### Computed longitudinal speed of sound and Young's modulus across crystals of three elements

Here are calculated values for 10 crystals of three elements, covering longitudinal speed of sound and Young's modulus, obtained with MACE-MPA-0 using MACE 0.3.16.

```json
[
  {"crystal": "ScAlO3 (R3)", "longitudinal speed of sound (km/s)": 9.08, "Young's modulus (GPa)": 247.35},
  {"crystal": "Sc3In2N5 (R-3m)", "longitudinal speed of sound (km/s)": 7.27, "Young's modulus (GPa)": 265.07},
  {"crystal": "ScIn3O6 (Cm)", "longitudinal speed of sound (km/s)": 5.49, "Young's modulus (GPa)": 102.88},
  {"crystal": "CoNiPd (P-6m2)", "longitudinal speed of sound (km/s)": 5.24, "Young's modulus (GPa)": 187.21},
  {"crystal": "Ge2N2O (Cmc2_1)", "longitudinal speed of sound (km/s)": 5.79, "Young's modulus (GPa)": 125.59},
  {"crystal": "Al12Ag3Au (Im-3m)", "longitudinal speed of sound (km/s)": 4.19, "Young's modulus (GPa)": 25.13},
  {"crystal": "CdCoO2 (Pmmm)", "longitudinal speed of sound (km/s)": 5.42, "Young's modulus (GPa)": 139.67},
  {"crystal": "WSeO6 (Fm-3m)", "longitudinal speed of sound (km/s)": 7.52, "Young's modulus (GPa)": 281.56},
  {"crystal": "Ti3NbC4 (Pm-3m)", "longitudinal speed of sound (km/s)": 9.92, "Young's modulus (GPa)": 490.20},
  {"crystal": "GeSiO3 (cubic perovskite)", "longitudinal speed of sound (km/s)": 8.77, "Young's modulus (GPa)": 297.64}
]
```

There is a general tendency for the longitudinal speed of sound to be higher where the Young's modulus is higher, with some exceptions. The trend breaks for CoNiPd relative to ScIn3O6, where a higher Young's modulus (187.21 GPa rather than 102.88 GPa) comes with a longitudinal speed of sound that is lower, namely 5.24 km/s rather than 5.49 km/s. Looking at the longitudinal speed of sound, the extremes are Ti3NbC4 at 9.92 km/s and Al12Ag3Au at 4.19 km/s.